Below are the volume per atom and density for 8 crystals of space group P-4m2, calculated with PBEsol as implemented in VASP. The mean atomic mass in the table is not a calculated result but follows directly from the formula.

```
crystal  volume per atom (Å³)  density (g/cm³)  mean atomic mass (u)
Ta2H                    12.68             15.8                120.97
Tl2SbP3                 24.46              7.1                103.91
TlAgS2                  24.91              6.3                 94.09
GaSbAs2                 27.33              5.2                 85.33
GaInP2                  22.64              4.5                 61.62
ZnAs2C                  16.86              5.6                 56.81
CdP2C                   16.57              4.7                 46.59
BeAs2C                  14.42              4.9                 42.72
```

- The volume per atom is largest for GaSbAs2, at 27.33 Å³, and smallest for Ta2H, at 12.68 Å³.
- The mean atomic mass does not follow the volume per atom in any clear way in this set.
- Splitting the table, the 3 crystals that contain carbon come to a mean volume per atom of 15.95 Å³, and the others to 22.40 Å³.